For 7 crystals that contain gallium I computed the density and minimum direct gap with SOGGA11. The calculations were carried out in VASP 6.6.1, and the table summarizes the results. The mean atomic mass column requires no calculation, as it is determined by the formula of each crystal.

```
crystal   structure  density (g/cm³)  minimum direct gap (eV)  mean atomic mass (u)
GaN        wurtzite             6.10                    2.084                    42
GaCuO2         R-3m             6.15                    1.641                    41
InGaZnO4        R3m             6.16                    1.567                    45
AgGaS2        I-42d             4.54                    1.223                    60
AlGa3P4        Amm2             3.67                    1.036                    45
Ga3AlAs4       Amm2             4.88                    0.931                    67
AlGa3Sb4       Amm2             5.17                    0.415                    90
```

On the whole, the minimum direct gap falls as the mean atomic mass rises: where the mean atomic mass is higher, the minimum direct gap is mostly smaller. I find a departure from this tendency in GaN and GaCuO2. The mean atomic mass is 42 u for GaN and 41 u for GaCuO2, so it is higher for GaN, yet the minimum direct gap of GaN, 2.084 eV, is larger than the 1.641 eV of GaCuO2. The calculated minimum direct gap is smallest for AlGa3Sb4, with 0.415 eV, and largest for GaN, with 2.084 eV.